Calculations with HSE06 in the unnamed code gave the volume per atom and density of 13 crystals of space group P4/mmm shown in the table. The mean atomic mass is not a calculated result. It follows from the chemical formula.

\begin{tabular}{lrrr}
\hline
crystal & volume per atom (Å³) & mean atomic mass (u) & density (g/cm³) \\
\hline
Ti2AlAuO6 & 10.889 & 41.6 & 6.339 \\
CaCuO2 & 11.718 & 33.9 & 4.805 \\
CeSnO4 & 12.025 & 53.8 & 7.430 \\
SrSc2TiO6 & 12.390 & 32.1 & 4.307 \\
SrSc2HfO6 & 12.472 & 45.2 & 6.018 \\
SrSc2ZrO6 & 12.502 & 36.5 & 4.845 \\
FePd3 & 14.524 & 93.8 & 10.722 \\
AlInPt6 & 15.340 & 164.0 & 17.756 \\
GdBi2ClO4 & 17.008 & 84.3 & 8.234 \\
KCu4S3 & 17.712 & 48.7 & 4.564 \\
Lu2SeS & 20.847 & 115.2 & 9.180 \\
BaTi2PbS6 & 21.674 & 63.3 & 4.847 \\
SnPbTe2 & 33.379 & 145.3 & 7.227 \\
\hline
\end{tabular}

Of all entries, SnPbTe2 has the largest volume per atom, at 33.379 Å³, and Ti2AlAuO6 the smallest, at 10.889 Å³. In most cases, the larger the volume per atom, the higher the mean atomic mass. BaTi2PbS6 and AlInPt6 do not follow this tendency. The volume per atom of BaTi2PbS6 is larger (21.674 Å³ vs. 15.340 Å³), yet its mean atomic mass is lower than that of AlInPt6 (63.3 u vs. 164.0 u). For the 7 entries that contain oxygen, the mean volume per atom is 12.715 Å³. It is 20.579 Å³ for all other entries.